**Crystals of space group P3m1: maximum zone-centre phonon frequency without LO shift and density**

The data set covers 11 crystals of space group P3m1. For each of them it gives the maximum zone-centre phonon frequency without LO shift and density, calculated with GFN1-xTB using tblite 0.8.0.

| crystal | max. phonon at Γ, no LO shift (cm⁻¹) | density (g/cm³) |
|---|---|---|
| Si4Ge7Sn | 365.98 | 4.2 |
| In6As5P | 335.27 | 5.4 |
| Si7Ge2Sn7 | 449.51 | 4.5 |
| In6SbAs5 | 237.31 | 5.6 |
| Ge6SnPb | 213.65 | 5.8 |
| AlGaAsP3 | 407.48 | 3.2 |
| AlGaIn4As6 | 322.92 | 5.4 |
| Si3SnC4 | 856.40 | 4.4 |
| Si3Ge13 | 320.39 | 4.5 |
| In3BN4 | 1009.00 | 5.9 |
| Al4In2As5N | 575.19 | 4.8 |

Between density and maximum zone-centre phonon frequency without LO shift there is no evident trend across the listed crystals. Ge6SnPb and In3BN4 have nearly the same density (5.8 g/cm³ and 5.9 g/cm³) but clearly different maximum zone-centre phonon frequency without LO shift: 213.65 cm⁻¹ against 1009.00 cm⁻¹.